This table covers 12 films that contain titanium. It shows mean nearest-neighbour distance and density of states near the Fermi level. These were computed with PBE, using Quantum ESPRESSO.

| crystal | crystal structure | film | mean nearest-neighbour distance (Å) | DOS within 0.2 eV of the Fermi level (states/eV per atom) |
|---|---|---|---|---|
| TiAl(10-10) | P-3m1 | 5.1 Å | 2.710 | 1.27 |
| TiPd(001) | Pmma | 9.8 Å | 2.712 | 1.21 |
| HfTiMo2(001) | – | 10 Å, Hf at the surface | 2.669 | 1.18 |
| TiMo4(110) | I4/m | 5.0 Å | 2.532 | 0.97 |
| Ti5Al3Si2(110) | – | 10 Å, Si at the surface | 2.754 | 0.84 |
| TiAlMo2(001) | – | 10 Å, Al at the surface | 2.657 | 0.82 |
| Ti2NbCN2(10-10) | P-3m1 | 5.3 Å | 1.988 | 0.79 |
| TiSiGe(010) | Imm2 | 5.2 Å | 2.652 | 0.77 |
| TiTaAlC(11-20) | R3m | 7.7 Å | 2.263 | 0.61 |
| Zr2TiNbN4(010) | C2/m | 7.9 Å | 2.098 | 0.54 |
| TiNbO4(100) | I-4m2 | 3.9 Å | 1.884 | 0.43 |
| Ti3Sn3Se2O10(010) | – | 10 Å, Se at the surface | 2.067 | 0.15 |

There is a tendency here. A larger mean nearest-neighbour distance mostly means a higher density of states near the Fermi level. The tendency does not hold for Ti5Al3Si2(110) and TiAl(10-10). The mean nearest-neighbour distance is 2.754 Å for Ti5Al3Si2(110) and 2.710 Å for TiAl(10-10). The density of states near the Fermi level is 0.84 states/eV per atom for Ti5Al3Si2(110) and 1.27 states/eV per atom for TiAl(10-10), so lower for Ti5Al3Si2(110). TiAl(10-10) has the highest density of states near the Fermi level, at 1.27 states/eV per atom. Ti3Sn3Se2O10(010) has the lowest, at 0.15 states/eV per atom.